This table holds calculated minimum direct gaps for 8 crystals of three elements. The calculations used PBE0+D3(BJ) and were run in the unnamed code. The crystal structures used here had been relaxed beforehand with PBEsol. I did not calculate the mean atomic mass. It comes directly from the chemical formula.

```
crystal    structure  mean atomic mass (u)  minimum direct gap (eV)
MgZn3O4        P-4m2                  35.6                     3.65
SiGeO4        P2_1/c                  27.5                     4.81
Hf2N2O          C2/m                  80.2                     4.11
Mg3Cd2O5        Immm                  37.8                     4.16
TiSiO4        P2_1/c                  23.3                     3.94
Na3Ag2Cl5       Immm                  46.2                     4.38
ZrSiO4        P2_1/c                  30.6                     5.16
Sc3In2N5        C2/m                  43.5                     3.36
```

The mean atomic mass does not follow the minimum direct gap in any clear way here. A pair with almost equal minimum direct gap is Hf2N2O and Mg3Cd2O5, at 4.11 eV and 4.16 eV. Their mean atomic mass differs clearly, at 80.2 u and 37.8 u.